In this experiment 9 crystals that contain arsenic were calculated with GLLB-SC in GPAW 26.7.0, and their minimum direct gap and effective hole mass are set out below. The structures used here come from an earlier relaxation carried out with HSE06. The mean atomic mass is fixed by the composition and is not an outcome of the calculations.

```json
[
  {"crystal": "KMg4As2P", "structure": "P4/mmm", "mean atomic mass (u)": 39.64, "minimum direct gap (eV)": 2.753, "hole mass (mₑ)": 0.716},
  {"crystal": "Mg2SiSnAs4", "structure": "I-4", "mean atomic mass (u)": 61.89, "minimum direct gap (eV)": 2.177, "hole mass (mₑ)": 0.368},
  {"crystal": "SrCa2AsN", "structure": "P4/mmm", "mean atomic mass (u)": 51.34, "minimum direct gap (eV)": 1.754, "hole mass (mₑ)": 0.355},
  {"crystal": "B2SbAs", "structure": "Cm", "mean atomic mass (u)": 54.58, "minimum direct gap (eV)": 0.920, "hole mass (mₑ)": 0.287},
  {"crystal": "B8SbAsP6", "structure": "Amm2", "mean atomic mass (u)": 29.31, "minimum direct gap (eV)": 1.633, "hole mass (mₑ)": 0.282},
  {"crystal": "GaBAsP", "structure": "R3m", "mean atomic mass (u)": 46.61, "minimum direct gap (eV)": 1.591, "hole mass (mₑ)": 0.227},
  {"crystal": "MgGeAs2", "structure": "I-42d", "mean atomic mass (u)": 61.69, "minimum direct gap (eV)": 1.599, "hole mass (mₑ)": 0.215},
  {"crystal": "Be2GeSnAs4", "structure": "I-4", "mean atomic mass (u)": 63.63, "minimum direct gap (eV)": 1.430, "hole mass (mₑ)": 0.187},
  {"crystal": "ZnSnAsP", "structure": "I2_12_12_1", "mean atomic mass (u)": 72.50, "minimum direct gap (eV)": 0.870, "hole mass (mₑ)": 0.118}
]
```

The minimum direct gap and the effective hole mass broadly go together: crystals whose minimum direct gap is larger mostly have a larger effective hole mass. An exception is MgGeAs2: its minimum direct gap is larger than that of B2SbAs (1.599 eV against 0.920 eV), yet its effective hole mass is smaller (0.215 mₑ against 0.287 mₑ). A mean minimum direct gap of 2.176 eV is found for the 3 crystals that contain magnesium, and of 1.366 eV for the rest. The minimum direct gap ranges from 0.870 eV for ZnSnAsP to 2.753 eV for KMg4As2P.